**Calculated product of resistivity and mean free path, shear modulus and lattice parameter a of crystals of the CsCl type**

This table lists the product of resistivity and mean free path, shear modulus and lattice parameter a of 17 crystals of the CsCl type, calculated with PBEsol in VASP 6.6.1.

| crystal | resistivity × mean free path (×10⁻¹⁶ Ω m²) | shear modulus (GPa) | a (Å) |
|---|---|---|---|
| TaMo | 6.710 | 89 | 3.1959 |
| MgAu | 8.763 | 33 | 3.2568 |
| ZrRu | 15.836 | 85 | 3.2323 |
| SrLi | 12.508 | 8 | 4.1871 |
| VFe | 5.366 | 62 | 2.8398 |
| MnAu | 7.718 | 37 | 3.1372 |
| BeNi | 6.640 | 100 | 2.5838 |
| InPd | 8.868 | 33 | 3.2487 |
| SrTl | 13.780 | 18 | 4.0240 |
| ScPt | 7.195 | 45 | 3.2626 |
| LiZr | 10.030 | 23 | 3.3212 |
| TiFe | 19.372 | 102 | 2.9124 |
| BaZn | 12.940 | 19 | 3.9888 |
| VCr | 5.617 | 60 | 2.8765 |
| CaHg | 10.602 | 23 | 3.7214 |
| LuHg | 11.910 | 33 | 3.5930 |
| AlFe | 5.949 | 110 | 2.8460 |

The shear modulus ranges from 8 GPa for SrLi up to 110 GPa for AlFe. On the whole, a larger lattice parameter a goes along with a lower shear modulus in this table. TaMo and VCr go against the trend. With 3.1959 Å against 2.8765 Å, TaMo has the larger lattice parameter a, yet its shear modulus of 89 GPa is higher than the 60 GPa of VCr. For the 3 crystals that contain iron, the mean shear modulus comes to 91 GPa. The remaining crystals average 43 GPa. TaMo and MgAu have nearly the same lattice parameter a (3.1959 Å and 3.2568 Å), but clearly different values of shear modulus: 89 GPa and 33 GPa.